Listed here are 7 crystals of space group Pmn2_1 that contain sulfur together with their band gap, volume per atom, density and formation energy, each obtained from an r2SCAN calculation in VASP.

```
crystal    band gap (eV)  volume per atom (Å³)  density (g/cm³)  formation energy (eV/atom)
TiNbS4               0.0                19.465             3.82                       −1.24
MgCd2S3              2.0                24.446             3.91                       −1.08
NbMoS4               0.0                18.674             4.70                       −0.83
CdAg2GeS4            1.1                22.981             4.78                       −0.45
CdAg2SnS4            0.7                24.580             4.86                       −0.46
CuAgSb2S4            1.0                22.355             5.04                       −0.28
In2SeS               1.6                26.404             5.36                       −0.67
```

Crystals with a larger volume per atom tend to have a larger band gap as well, though the trend is not strict. Not every pair follows it, however. For CdAg2SnS4 the volume per atom is 24.580 Å³ and for CdAg2GeS4 it is 22.981 Å³, so CdAg2SnS4 has the larger volume per atom, but its band gap of 0.7 eV is smaller than the 1.1 eV found for CdAg2GeS4. A near match in volume per atom (24.446 Å³ for MgCd2S3, 24.580 Å³ for CdAg2SnS4) does not carry over to the band gap, which is 2.0 eV for MgCd2S3 and 0.7 eV for CdAg2SnS4.